Volume per atom and minimum direct gap for a set of crystals of space group P3m1 that contain sulfur

Calculations with PBE+D3(BJ) in GPAW 26.7.0 give the volume per atom and minimum direct gap for each of the 12 crystals of space group P3m1 that contain sulfur in the table.

```
crystal      volume per atom (Å³)  minimum direct gap (eV)
CeSO                        19.42                      0.4
Al3Ga5S8                    21.59                      2.0
SiSnSe3S                    22.44                      1.0
Sn5Se2S8                    23.02                      1.1
TiSn3Se4S4                  23.07                      0.3
Sn3Se2S4                    23.42                      1.2
AlBiS3                      23.65                      1.6
TiSn3Se6S2                  23.67                      0.4
Hf5Se8S2                    23.67                      1.2
Ga6In2Se5S3                 24.59                      0.8
Sn4TeSe4S3                  25.07                      0.7
Cd2SeS                      26.66                      0.8
```

Comparing the volume per atom with the minimum direct gap, no clear pattern appears in these data. A mean minimum direct gap of 0.8 eV is found for the 9 crystals that contain selenium, against 1.3 eV for the remaining ones. No crystal in the table has a minimum direct gap above that of Al3Ga5S8, which is 2.0 eV, and none has one below that of TiSn3Se4S4, which is 0.3 eV. Sn3Se2S4 and TiSn3Se6S2 have nearly the same volume per atom (23.42 Å³ and 23.67 Å³), but clearly different values of minimum direct gap: 1.2 eV and 0.4 eV.